For 10 cadmium vacancies, we calculated the maximum shift of a host atom, outward shift of the neighbours and defect formation energy with SevenNet-0+D3(BJ) in SevenNet, and the results are gathered in the table below.

```json
[
  {"crystal": "Al2CdS4", "crystal structure": "I-4", "defect": "Cd vacancy, cell of 34 atoms", "max. shift of a host atom (Å)": 0.2, "mean outward shift of neighbours (Å)": -0.2, "defect formation energy (eV)": 3.2},
  {"crystal": "ZnCdSn2O6", "crystal structure": "R3", "defect": "Cd vacancy, cell of 39 atoms", "max. shift of a host atom (Å)": 0.2, "mean outward shift of neighbours (Å)": 0.0, "defect formation energy (eV)": 4.8},
  {"crystal": "ZnCdTe2", "crystal structure": "P-4m2", "defect": "Cd vacancy, cell of 31 atoms", "max. shift of a host atom (Å)": 0.4, "mean outward shift of neighbours (Å)": -0.4, "defect formation energy (eV)": 1.4},
  {"crystal": "CdF2", "crystal structure": "fluorite", "defect": "Cd vacancy, cell of 23 atoms", "max. shift of a host atom (Å)": 0.2, "mean outward shift of neighbours (Å)": 0.2, "defect formation energy (eV)": 7.3},
  {"crystal": "CdAl2O4", "crystal structure": "spinel", "defect": "Cd vacancy, cell of 27 atoms", "max. shift of a host atom (Å)": 0.1, "mean outward shift of neighbours (Å)": 0.0, "defect formation energy (eV)": 4.9},
  {"crystal": "ZnCdSe2", "crystal structure": "Pmc2_1", "defect": "Cd vacancy, cell of 31 atoms", "max. shift of a host atom (Å)": 0.3, "mean outward shift of neighbours (Å)": -0.3, "defect formation energy (eV)": 2.2},
  {"crystal": "KCdSb", "crystal structure": "P4/nmm", "defect": "Cd vacancy, cell of 23 atoms", "max. shift of a host atom (Å)": 0.2, "mean outward shift of neighbours (Å)": 0.0, "defect formation energy (eV)": 0.8},
  {"crystal": "CdPtF6", "crystal structure": "R-3", "defect": "Cd vacancy, cell of 31 atoms", "max. shift of a host atom (Å)": 0.1, "mean outward shift of neighbours (Å)": 0.0, "defect formation energy (eV)": 5.8},
  {"crystal": "CdSe", "crystal structure": "wurtzite", "defect": "Cd vacancy, cell of 35 atoms", "max. shift of a host atom (Å)": 0.4, "mean outward shift of neighbours (Å)": -0.3, "defect formation energy (eV)": 2.4},
  {"crystal": "Cd2SnO4", "crystal structure": "Pbam", "defect": "Cd vacancy, cell of 27 atoms", "max. shift of a host atom (Å)": 0.7, "mean outward shift of neighbours (Å)": 0.1, "defect formation energy (eV)": 4.2}
]
```

The outward shift of the neighbours ranges from -0.4 Å for the Cd vacancy in ZnCdTe2 up to 0.2 Å for the Cd vacancy in CdF2. Crystals with a larger outward shift of the neighbours mostly have a higher defect formation energy as well, although this is a tendency rather than a strict rule. Not every pair follows this. Although the Cd vacancy in KCdSb has a larger outward shift of the neighbours than the Cd vacancy in CdSe (0.0 Å against -0.3 Å), its defect formation energy is lower (0.8 eV against 2.4 eV). Likewise, the Cd vacancy in Cd2SnO4 and the Cd vacancy in CdPtF6 do not follow the tendency. With 0.1 Å, the outward shift of the neighbours of the Cd vacancy in Cd2SnO4 is larger than the 0.0 Å of the Cd vacancy in CdPtF6, but its defect formation energy of 4.2 eV is lower than the 5.8 eV found for the Cd vacancy in CdPtF6. All defects considered here are neutral. Their energies are given for atoms exchanged with the pure elements.